## Calculated elastic constant C44, density and bulk modulus for crystals of two elements

This brief collects calculated values of elastic constant C44, density and bulk modulus for 9 crystals of two elements. All calculations were done with r2SCAN in VASP 6.6.1.

```json
[
  {"crystal": "GeS2", "structure": "P3_121", "C44 (GPa)": 21.7, "density (g/cm³)": 3.249, "bulk modulus (GPa)": 32},
  {"crystal": "CsCl", "structure": "rock salt", "C44 (GPa)": 3.1, "density (g/cm³)": 3.251, "bulk modulus (GPa)": 15},
  {"crystal": "MgTe", "structure": "zinc blende", "C44 (GPa)": 19.4, "density (g/cm³)": 3.742, "bulk modulus (GPa)": 38},
  {"crystal": "GeO2", "structure": "P3_221", "C44 (GPa)": 31.9, "density (g/cm³)": 4.261, "bulk modulus (GPa)": 44},
  {"crystal": "YAs", "structure": "rock salt", "C44 (GPa)": 45.4, "density (g/cm³)": 5.505, "bulk modulus (GPa)": 81},
  {"crystal": "NiSe", "structure": "P4_2/mmc", "C44 (GPa)": 5.5, "density (g/cm³)": 6.175, "bulk modulus (GPa)": 94},
  {"crystal": "PtP2", "structure": "Pa-3", "C44 (GPa)": 105.4, "density (g/cm³)": 9.111, "bulk modulus (GPa)": 193},
  {"crystal": "TaAs", "structure": "rock salt", "C44 (GPa)": 21.4, "density (g/cm³)": 11.793, "bulk modulus (GPa)": 167},
  {"crystal": "MgW2", "structure": "cubic Laves", "C44 (GPa)": 83.4, "density (g/cm³)": 12.027, "bulk modulus (GPa)": 173}
]
```

The density ranges from 3.249 g/cm³ for GeS2 to 12.027 g/cm³ for MgW2. In most cases, a crystal whose density is higher also has a higher bulk modulus. For CsCl and GeS2, the relation is reversed. The density of CsCl is higher (3.251 g/cm³ against 3.249 g/cm³), but its bulk modulus is lower (15 GPa against 32 GPa).